### The elastic constant C12 and Debye temperature of crystals that contain zinc

We collect here the elastic constant C12 and Debye temperature of 8 crystals that contain zinc. PET-MAD-S 1.6 calculations in UPET provide every value.

```
crystal            C12 (GPa)  elastic Debye temperature (K)
LaZnHg2 (Heusler)       61.5                             78
Zn6Bi3As (R-3m)         44.3                            110
CsZnBi (P4/nmm)          8.3                            124
MgZnSnSe4 (I-4)         19.7                            216
Zn2HgS3 (P3m1)          50.3                            251
Zn2AlAgS4 (I-42m)       59.9                            310
ZnGeAs2 (I-42d)         46.6                            317
Zn7Se3S4 (R3m)          46.3                            318
```

The Debye temperature ranges from 78 K for LaZnHg2 to 318 K for Zn7Se3S4. In this set, the Debye temperature does not follow the elastic constant C12 in any recognizable way. Of the crystals in the table, 3 contain sulfur. Their mean Debye temperature is 293 K, against 169 K for the remainder.